To get a feel for how such data can be read, we start from a table of 6 crystals that contain sulfur. Their bulk modulus and formation energy were calculated with PBEsol in GPAW.

| crystal | structure | bulk modulus (GPa) | formation energy (eV/atom) |
|---|---|---|---|
| Pb3SeS2 | P-3m1 | 58.0 | -0.55 |
| Pb4TeS3 | Pm-3m | 55.0 | -0.43 |
| Ge3Se2S | Immm | 68.9 | -0.26 |
| Cd2Hg2Se3S | Pm | 52.8 | -0.40 |
| Zn3Cd3Se5S | P3m1 | 59.1 | -0.60 |
| CaS | rock salt | 62.0 | -2.21 |

For these crystals, the bulk modulus varies without any clear link to the formation energy. Of all the crystals listed, Ge3Se2S has the highest formation energy (-0.26 eV/atom) and CaS the lowest (-2.21 eV/atom).